## Films with (100) faces: electron affinity, minimum direct gap and ionisation energy

This entry lists 9 films with (100) faces together with their electron affinity, minimum direct gap and ionisation energy, which I obtained from PBE+D3(BJ) calculations in CP2K. Before these calculations I relaxed the structures with PBEsol.

| crystal | crystal structure | film | electron affinity (eV) | minimum direct gap (eV) | ionisation energy (eV) |
|---|---|---|---|---|---|
| Ga3Sb2As(100) | I-4m2 | 4.2 Å | 3.98 | 0.8 | 4.74 |
| AlInAg2Se4(100) | I-4 | 12.0 Å | 5.29 | 0.6 | 5.73 |
| KAgTe(100) | P4/nmm | 11.8 Å | 2.59 | 0.7 | 3.27 |
| Zn2HgSe3(100) | Imm2 | 6.1 Å | 4.06 | 1.4 | 5.51 |
| KLaC2O6(100) | Pmn2_1 | 10.2 Å | 2.27 | 3.5 | 5.76 |
| Ga2InAs3(100) | Imm2 | 8.2 Å | 3.85 | 1.1 | 4.88 |
| GaAlN2(100) | Pmn2_1 | 4.7 Å | 3.80 | 1.7 | 5.51 |
| Ge2Sn(100) | C2/m | 12.6 Å, H-capped | 4.12 | 0.3 | 4.38 |
| MgZn5O6(100) | C2 | 4.8 Å | 4.13 | 1.9 | 5.99 |

- The largest minimum direct gap here belongs to KLaC2O6(100), at 3.5 eV. At the other end is Ge2Sn(100), with 0.3 eV.
- I see the minimum direct gap and the ionisation energy rising together in most cases: a crystal with a larger minimum direct gap usually has a higher ionisation energy.
- Compare Ga2InAs3(100) with AlInAg2Se4(100): the first has the larger minimum direct gap (1.1 eV against 0.6 eV) and still the lower ionisation energy (4.88 eV against 5.73 eV).